# Maximum gap near the Fermi level and change in volume per atom of point defects in crystals that contain cadmium

Calculated values of the maximum gap near the Fermi level and change in volume per atom are reported for 8 point defects in crystals that contain cadmium. All calculations were performed with Quantum ESPRESSO at the PBEsol level.

| crystal | crystal structure | defect | max. gap near the Fermi level (eV) | change in volume (%) |
|---|---|---|---|---|
| BaCdSbF | P4/nmm | 25% Si | 0.2 | -2.117 |
| Mg3ZnCd2Se6 | Cm | 8.33% P | 1.3 | -0.714 |
| Cd5Te4Se | R3m | Zn-doped, cell of 30 atoms | 0.3 | -1.293 |
| ZnCdSe2 | P3m1 | 12.5% Cl | 0.5 | 2.634 |
| CdZnS2 | P3m1 | Br-doped, cell of 36 atoms | 1.2 | 2.140 |
| CdAs2 | I4_122 | Ag-doped, cell of 24 atoms | 0.3 | -0.831 |
| Cd3HgS4 | P-43m | Ag-doped, cell of 32 atoms | 0.4 | -0.783 |
| SrCdF4 | R-3m | O-doped, cell of 24 atoms | 3.3 | 0.666 |

In most cases, the maximum gap near the Fermi level is larger where the change in volume per atom is larger. This tendency is not followed by ZnCdSe2 with 12.5% Cl and Mg3ZnCd2Se6 with 8.33% P. Although the change in volume per atom of ZnCdSe2 with 12.5% Cl is larger (2.634 % against -0.714 %), its maximum gap near the Fermi level of 0.5 eV is smaller than the 1.3 eV of Mg3ZnCd2Se6 with 8.33% P. With 3.3 eV, the maximum gap near the Fermi level of O-doped SrCdF4 is the largest in the set. The smallest maximum gap near the Fermi level, 0.2 eV, is calculated for BaCdSbF with 25% Si.